FLEUR calculations at the LDA (VWN) level supplied the Fermi velocity and density of states near the Fermi level of the 7 crystals of three elements collected here. The atomic positions and cell shapes were taken from r2SCAN relaxations done beforehand. Mean atomic masses are fixed by the formula alone and are not outputs of the calculations.

```
crystal	mean Fermi velocity (×10⁵ m/s)	mean atomic mass (u)	DOS within 0.2 eV of the Fermi level (states/eV per atom)
InAuSb2 (P3m1)	6.270	138.83	0.55
InNiAu2 (I-4m2)	6.616	141.86	0.49
AlCuPd2 (Heusler)	7.249	75.84	0.42
Al2RhRu (Heusler)	7.811	64.49	0.30
InCuPd2 (Heusler)	7.964	97.80	0.41
InNiSn (half-Heusler)	8.838	97.41	0.39
InAuSn (half-Heusler)	10.542	143.50	0.36
```

No other crystal in the table reaches the Fermi velocity of InAuSn, 10.542 ×10⁵ m/s, and none falls below that of InAuSb2, 6.270 ×10⁵ m/s. In most rows, Fermi velocity and density of states near the Fermi level pull in opposite directions: a higher Fermi velocity usually comes with a lower density of states near the Fermi level. InNiSn and Al2RhRu do not fit the pattern. The Fermi velocity of InNiSn, 8.838 ×10⁵ m/s, is higher than that of Al2RhRu, 7.811 ×10⁵ m/s, but its density of states near the Fermi level is higher: 0.39 states/eV per atom versus 0.30 states/eV per atom. The Fermi velocity of Al2RhRu is 7.811 ×10⁵ m/s, almost that of InCuPd2, 7.964 ×10⁵ m/s. Their densities of states near the Fermi level, 0.30 states/eV per atom and 0.41 states/eV per atom, are clearly apart.